## Calculated formation energy and Poisson's ratio for crystals that contain bismuth

Listed here are 10 crystals that contain bismuth with their formation energy and Poisson's ratio, as calculated with SevenNet-0+D3(BJ) in SevenNet 0.13.0.

| crystal | structure | formation energy (eV/atom) | Poisson's ratio |
|---|---|---|---|
| Bi3SbSe6 | R3m | −0.394 | 0.35 |
| Na2Sr6BiSbO12 | R-3 | −2.394 | 0.27 |
| LaBiI2O2 | P4mm | −2.118 | 0.26 |
| NaBiAsBr | R3m | −0.770 | 0.33 |
| In2BiSbTe6 | R3m | −0.255 | 0.40 |
| Bi3AsO7 | P-1 | −1.359 | 0.31 |
| TaBi3O7 | P-1 | −1.892 | 0.31 |
| NaSn2BiO6 | P4/mmm | −1.568 | 0.29 |
| BiSbTe3 | P2/m | −0.198 | 0.36 |
| BiSbTeSe2 | R-3m | −0.289 | 0.35 |

I see a general tendency for the Poisson's ratio to be higher in crystals whose formation energy is higher. The Poisson's ratio of LaBiI2O2 is lower than that of Na2Sr6BiSbO12 (0.26 against 0.27), even though LaBiI2O2 has the higher formation energy (−2.118 eV/atom against −2.394 eV/atom). Averaged over the 5 crystals that contain oxygen, the formation energy comes to −1.866 eV/atom, against −0.381 eV/atom for the rest.